Each row of the table belongs to one of 10 point defects in crystals that contain silicon and gives defect formation energy, outward shift of the neighbours, density of states near the Fermi level and maximum shift of a host atom, calculated with PBEsol in the unnamed plane-wave code.

```json
[
  {"crystal": "Pd5PtSi3", "crystal structure": "Amm2", "defect": "Pt-on-Si antisite (next to 7 Pd and 2 Pt), cell of 36 atoms", "defect formation energy (eV)": 4.147, "mean outward shift of neighbours (Å)": 0.1, "DOS within 0.4 eV of the Fermi level (states/eV per atom)": 0.37, "max. shift of a host atom (Å)": 0.4},
  {"crystal": "Ba2SrSi6", "crystal structure": "P-1", "defect": "Si vacancy (site 1 of 3), cell of 35 atoms", "defect formation energy (eV)": 1.053, "mean outward shift of neighbours (Å)": -0.2, "DOS within 0.4 eV of the Fermi level (states/eV per atom)": 0.36, "max. shift of a host atom (Å)": 0.3},
  {"crystal": "Pt2SiGe", "crystal structure": "P2_1/m", "defect": "Si-on-Pt antisite (site 2 of 2), cell of 32 atoms", "defect formation energy (eV)": 2.536, "mean outward shift of neighbours (Å)": 0.0, "DOS within 0.4 eV of the Fermi level (states/eV per atom)": 0.29, "max. shift of a host atom (Å)": 0.3},
  {"crystal": "Si2Ge3Sn", "crystal structure": "P3m1", "defect": "Sn-on-Si antisite (site 2 of 2), cell of 24 atoms", "defect formation energy (eV)": 0.080, "mean outward shift of neighbours (Å)": 0.2, "DOS within 0.4 eV of the Fermi level (states/eV per atom)": 0.09, "max. shift of a host atom (Å)": 0.2},
  {"crystal": "NiPdSi2", "crystal structure": "Pmn2_1", "defect": "Si vacancy (site 2 of 2), cell of 31 atoms", "defect formation energy (eV)": 1.223, "mean outward shift of neighbours (Å)": 0.0, "DOS within 0.4 eV of the Fermi level (states/eV per atom)": 0.27, "max. shift of a host atom (Å)": 0.2},
  {"crystal": "Ni3PdSi4", "crystal structure": "Pm", "defect": "Si-on-Ni antisite (site 3 of 3), cell of 32 atoms", "defect formation energy (eV)": 2.579, "mean outward shift of neighbours (Å)": 0.1, "DOS within 0.4 eV of the Fermi level (states/eV per atom)": 0.33, "max. shift of a host atom (Å)": 0.2},
  {"crystal": "Co2PdPtSi4", "crystal structure": "Pm", "defect": "Pt-on-Co antisite (next to 2 Co, 2 Pd and 6 Si), cell of 32 atoms", "defect formation energy (eV)": -0.118, "mean outward shift of neighbours (Å)": 0.1, "DOS within 0.4 eV of the Fermi level (states/eV per atom)": 0.26, "max. shift of a host atom (Å)": 0.1},
  {"crystal": "Ti3MoSi4", "crystal structure": "Pmmm", "defect": "Mo-on-Ti antisite (site 3 of 3), −1.5% biaxial strain in the (010) plane, cell of 32 atoms", "defect formation energy (eV)": 1.265, "mean outward shift of neighbours (Å)": 0.0, "DOS within 0.4 eV of the Fermi level (states/eV per atom)": 0.63, "max. shift of a host atom (Å)": 0.1},
  {"crystal": "Si3Ge7C4", "crystal structure": "R3m", "defect": "Ge-on-Si antisite (next to 3 Ge and 1 Si), cell of 42 atoms", "defect formation energy (eV)": 0.187, "mean outward shift of neighbours (Å)": 0.0, "DOS within 0.4 eV of the Fermi level (states/eV per atom)": 0.19, "max. shift of a host atom (Å)": 0.0},
  {"crystal": "SiGe2Sn", "crystal structure": "Pmn2_1", "defect": "Ge-on-Si antisite, cell of 32 atoms", "defect formation energy (eV)": -0.057, "mean outward shift of neighbours (Å)": 0.0, "DOS within 0.4 eV of the Fermi level (states/eV per atom)": 0.06, "max. shift of a host atom (Å)": 0.0}
]
```

Crystals with a higher density of states near the Fermi level mostly have a higher defect formation energy as well, though not without exceptions. The Si vacancy in Ba2SrSi6 runs against this: its density of states near the Fermi level is higher than that of the Si-on-Pt antisite in Pt2SiGe (0.36 states/eV per atom against 0.29 states/eV per atom), yet its defect formation energy, 1.053 eV, is lower than the 2.536 eV of the Si-on-Pt antisite in Pt2SiGe.

The Pt-on-Co antisite in Co2PdPtSi4 and the Sn-on-Si antisite in Si2Ge3Sn also go against the tendency. The density of states near the Fermi level of the Pt-on-Co antisite in Co2PdPtSi4 is higher, 0.26 states/eV per atom compared with 0.09 states/eV per atom, but the defect formation energy of the Pt-on-Co antisite in Co2PdPtSi4 is lower, -0.118 eV compared with 0.080 eV. With 4.147 eV, the Pt-on-Si antisite in Pd5PtSi3 has the highest defect formation energy in the table, while the Pt-on-Co antisite in Co2PdPtSi4 has the lowest, -0.118 eV. The 3 crystals that contain platinum have a mean defect formation energy of 2.188 eV, the others one of 0.904 eV.

All defects here are neutral. Their energies refer to atoms exchanged with the pure elements.